Crystals of space group R3c: band gaps

Calculated values of band gaps follow for 13 crystals of space group R3c. Method: r2SCAN. Program: VASP. Structures were not relaxed in these runs. They had been relaxed earlier with PBE. The calculations do not give the mean atomic mass. The formula fixes it.

```
crystal  mean atomic mass (u)  band gap (eV)
LaGaSe3                    89          2.151
ScGaO3                     33          4.261
ScBiO3                     60          3.537
LaBiO3                     79          3.500
AlInS3                     48          2.016
MnGeO3                     35          0.388
LuYO3                      62          5.123
YFeO3                      39          0.000
AgNbO3                     50          2.431
ScAlO3                     24          5.274
ScInO3                     42          3.254
LaScO3                     46          4.768
YTiO3                      37          0.000
```

There is no clear trend between the band gap and the mean atomic mass here. Moving down the group in ScAlO3 5.274 eV, ScGaO3 4.261 eV, ScInO3 3.254 eV, the band gap decreases every time. Mean band gap: 4.219 eV for the 5 crystals that contain scandium, 1.951 eV for the rest.